Results on mean nearest-neighbour distance and density of states near the Fermi level for crystals of space group P6/mmm that contain germanium

For 6 crystals of space group P6/mmm that contain germanium, mean nearest-neighbour distance and density of states near the Fermi level were calculated with GPAW 26.7.0 at the PBE level, and the results are collected below. Mean atomic masses were taken from the formulas, not from the calculations.

| crystal | mean atomic mass (u) | mean nearest-neighbour distance (Å) | DOS within 0.2 eV of the Fermi level (states/eV per atom) |
|---|---|---|---|
| CuGe | 68.1 | 2.584 | 0.4 |
| LaPd2Ge3 | 94.9 | 2.777 | 0.4 |
| PtGe2 | 113.4 | 2.720 | 0.7 |
| NiGe | 65.7 | 2.463 | 0.7 |
| MoGe | 84.3 | 2.676 | 0.6 |
| FeGe | 64.2 | 2.485 | 0.8 |

The largest mean nearest-neighbour distance in the table belongs to LaPd2Ge3, at 2.777 Å, and the smallest to NiGe, at 2.463 Å. As a rule, a larger mean nearest-neighbour distance goes along with a higher mean atomic mass in this table. For LaPd2Ge3 and PtGe2, things go the other way: LaPd2Ge3 leads in mean nearest-neighbour distance with 2.777 Å against 2.720 Å, but its mean atomic mass is lower, at 94.9 u compared with 113.4 u.